# Volume per atom and density for a set of crystals that contain molybdenum

This table contains volume per atom and density of 14 crystals that contain molybdenum. The values come from LDA calculations run in VASP 6.6.1. The column for mean atomic mass is computed from the formula alone. Measured densities are usually slightly lower than those from LDA, because LDA gives slightly smaller volumes.

```
crystal                    mean atomic mass (u)  volume per atom (Å³)  density (g/cm³)
HfMo2 (cubic Laves)                      123.46                  17.2            11.91
Mo2C (CdI2 type)                          67.97                  12.1             9.30
PtMo (Pmma)                              145.52                  14.7            16.46
Na2MoO4 (spinel)                          29.42                  12.6             3.88
RuMo (WC type)                            98.51                  14.1            11.60
WMo (Cmmm)                               139.90                  15.3            15.16
Mo2C (Pbcn)                               67.97                  12.1             9.37
IrMo (Pmma)                              144.09                  14.4            16.65
NaMoO3 (cubic perovskite)                 33.39                  11.3             4.92
CsLiMoO4 (F-43m)                          42.83                  20.0             3.55
PtMo3 (Cu3Au type)                       120.73                  14.9            13.46
Mo3Si (Pm-3n)                             78.98                  14.2             9.25
MoN2 (R3m)                                41.32                  10.2             6.76
HfMo (Cmmm)                              137.22                  17.2            13.22
```

IrMo has the highest density, at 16.65 g/cm³. CsLiMoO4 has the lowest, at 3.55 g/cm³. Crystals with a higher density tend to have a higher mean atomic mass as well.

Compared with CsLiMoO4, NaMoO3 has a higher density (4.92 g/cm³ against 3.55 g/cm³) but a lower mean atomic mass (33.39 u against 42.83 u), contrary to the tendency. Density is mean atomic mass over volume per atom. For CsLiMoO4 the volume per atom is 20.0 Å³, for NaMoO3 it is 11.3 Å³. That gap is large enough that CsLiMoO4 is less dense despite its heavier atoms. Mean density: 4.12 g/cm³ for the 3 crystals that contain oxygen, 12.10 g/cm³ for the remaining ones.